# Maximum zone-centre phonon frequency without LO shift and mean nearest-neighbour distance of crystals that contain nitrogen

We calculated the maximum zone-centre phonon frequency without LO shift and mean nearest-neighbour distance of 12 crystals that contain nitrogen with r2SCAN+D3(BJ), using VASP 6.6.1. The results are summarized in the table.

```
crystal      structure  max. phonon at Γ, no LO shift (cm⁻¹)  mean nearest-neighbour distance (Å)
InN        zinc blende                                 463.4                               2.1603
Al4PN3           P-43m                                 592.2                               1.9831
InBN2            P-4m2                                 899.6                               1.7793
AlBAsN           P-6m2                                 971.6                               1.8696
AlBPN            P-6m2                                1035.2                               1.8177
AgNO2             Imm2                                1322.6                               1.5092
B2PN             P-6m2                                1367.5                               1.6770
AgCNO             Cmcm                                2219.1                               1.4370
Au2C2SN2O           Pm                                2294.9                               1.4497
H4C9N2O           C2/m                                3178.9                               1.2035
H4C4NO            C2/c                                3201.5                               1.1188
H5C5N3O            P-1                                3573.5                               1.1476
```

On the whole, the mean nearest-neighbour distance and the maximum zone-centre phonon frequency without LO shift move in opposite directions: a larger mean nearest-neighbour distance mostly goes with a lower maximum zone-centre phonon frequency without LO shift. For AlBAsN and InBN2, the relation is reversed. The mean nearest-neighbour distance of AlBAsN is larger (1.8696 Å against 1.7793 Å), but its maximum zone-centre phonon frequency without LO shift is higher (971.6 cm⁻¹ against 899.6 cm⁻¹). The 3 crystals that contain hydrogen have a mean maximum zone-centre phonon frequency without LO shift of 3318.0 cm⁻¹, while the others have a mean of 1240.7 cm⁻¹. The maximum zone-centre phonon frequency without LO shift is highest for H5C5N3O and lowest for InN, with values of 3573.5 cm⁻¹ and 463.4 cm⁻¹. Whether every crystal here can be made is beyond what these calculations show. Some of them exist only on paper.